### Electron affinity, band gap and ionisation energy computed for films with (100) faces

For 11 films with (100) faces we calculated the electron affinity, band gap and ionisation energy with LDA, using CP2K 2026.2, and the results are collected in the table below. All structures were relaxed with r2SCAN before these calculations.

| crystal | crystal structure | film | electron affinity (eV) | band gap (eV) | ionisation energy (eV) |
|---|---|---|---|---|---|
| KHF2(100) | I4/mcm | 11.2 Å | 1.7 | 6.8 | 8.6 |
| GeSiC2(100) | P-4m2 | 7.9 Å, H-capped | 2.4 | 2.2 | 4.6 |
| Al2InP3(100) | Imm2 | 4.0 Å | 3.9 | 2.2 | 6.1 |
| In3As2P(100) | Imm2 | 4.3 Å | 3.7 | 1.6 | 5.3 |
| AlInAs2(100) | Pmn2_1 | 8.3 Å | 4.0 | 1.3 | 5.3 |
| ZnCdHgTe3(100) | Imm2 | 6.7 Å | 4.0 | 1.2 | 5.2 |
| In5Sb2As3(100) | I-4m2 | 4.4 Å | 4.0 | 0.9 | 4.9 |
| Ga3In2SbAs4(100) | I-4m2 | 8.4 Å | 4.1 | 0.5 | 4.6 |
| Si5C(100) | I-4m2 | 5.4 Å, H-capped | 3.7 | 0.4 | 4.1 |
| GaAlAs2(100) | Pmn2_1 | 6.1 Å | 4.9 | 0.4 | 5.3 |
| In5Sb3P2(100) | Imm2 | 6.6 Å | 4.6 | 0.4 | 5.0 |

GaAlAs2(100) stands out with the largest electron affinity, 4.9 eV, whereas the smallest value, 1.7 eV, is found for KHF2(100). As a rule, though not in every case, the crystals with a larger band gap are those with a smaller electron affinity. AlInAs2(100) and Si5C(100) run against this tendency. Although the band gap of AlInAs2(100) is larger, 1.3 eV as against 0.4 eV, its electron affinity (4.0 eV) is larger than that of Si5C(100) (3.7 eV).